Here 10 films with (100) faces are set out with their mean nearest-neighbour distance and surface energy. None of these figures is measured: each was computed with PBE in the unnamed code.

| crystal | crystal structure | film | mean nearest-neighbour distance (Å) | surface energy (J/m²) |
|---|---|---|---|---|
| MgCd3HgTe5(100) | Imm2 | 7.0 Å | 2.81 | 0.23 |
| ZnCd2Se2S(100) | I-4m2 | 4.2 Å | 2.45 | 0.24 |
| CaMn5S6(100) | C2/m | 11.1 Å | 2.46 | 0.77 |
| LaZnNiSi(100) | Cmmm | 4.2 Å | 2.51 | 1.08 |
| CoNi2Si6(100) | Immm | 3.8 Å | 2.31 | 1.39 |
| VRuN(100) | I-4m2 | 6.1 Å | 2.02 | 1.58 |
| W2MoSi6(100) | Fmmm | 4.6 Å | 2.55 | 2.20 |
| Ti2N(100) | rutile | 5.0 Å | 2.02 | 2.63 |
| TiNb3N4(100) | Imm2 | 5.9 Å | 2.08 | 2.63 |
| FeCoB2(100) | Pmn2_1 | 7.5 Å | 1.93 | 2.99 |

The surface energy and the mean nearest-neighbour distance broadly move in opposite directions: the crystals with a higher surface energy are, for the most part, those with a smaller mean nearest-neighbour distance. Compare W2MoSi6(100) with ZnCd2Se2S(100): W2MoSi6(100) has the higher surface energy, 2.20 J/m² as against 0.24 J/m², and yet its mean nearest-neighbour distance (2.55 Å) is larger than that of ZnCd2Se2S(100) (2.45 Å).